The table below lists the maximum zone-centre phonon frequency without LO shift, minimum optical phonon frequency, mean nearest-neighbour distance and density of 9 crystals of two elements, all calculated with PBE+U in SIESTA 5.4.2.

| crystal | max. phonon at Γ, no LO shift (cm⁻¹) | min. optical phonon at Γ (cm⁻¹) | mean nearest-neighbour distance (Å) | density (g/cm³) |
|---|---|---|---|---|
| TiO2 (P3_221) | 939.3 | −27 | 1.84 | 2.141 |
| SnO2 (P3_221) | 708.5 | 86 | 2.00 | 4.688 |
| SnO2 (P4_2/nmc) | 663.2 | 91 | 2.09 | 6.879 |
| HfO2 (P4_2/nmc) | 659.7 | −34 | 2.07 | 10.239 |
| TiO2 (P4_2/nmc) | 652.2 | −87 | 1.93 | 4.309 |
| ZrO2 (P4_2/nmc) | 627.0 | 73 | 2.09 | 5.883 |
| NiF2 (rutile) | 525.7 | −62 | 2.01 | 4.673 |
| MnF2 (rutile) | 475.5 | −78 | 2.11 | 3.824 |
| VF2 (rutile) | 459.3 | 20 | 2.12 | 3.707 |

By and large, the larger the mean nearest-neighbour distance, the lower the maximum zone-centre phonon frequency without LO shift. SnO2 (P4_2/nmc) and NiF2 go against this tendency. SnO2 (P4_2/nmc) has the larger mean nearest-neighbour distance (2.09 Å against 2.01 Å), yet its maximum zone-centre phonon frequency without LO shift is higher than that of NiF2: 663.2 cm⁻¹ compared with 525.7 cm⁻¹. Along TiO2 (P4_2/nmc) 1.93 Å, ZrO2 2.09 Å, HfO2 2.07 Å, with a single element moving down its group, the mean nearest-neighbour distance shifts back and forth rather than in one direction. VF2 tops the list for mean nearest-neighbour distance with 2.12 Å, while TiO2 (P3_221) comes last with 1.84 Å.

Among the phonon frequencies listed, negative values mark imaginary frequencies, and those indicate that the structure is not stable in its present form.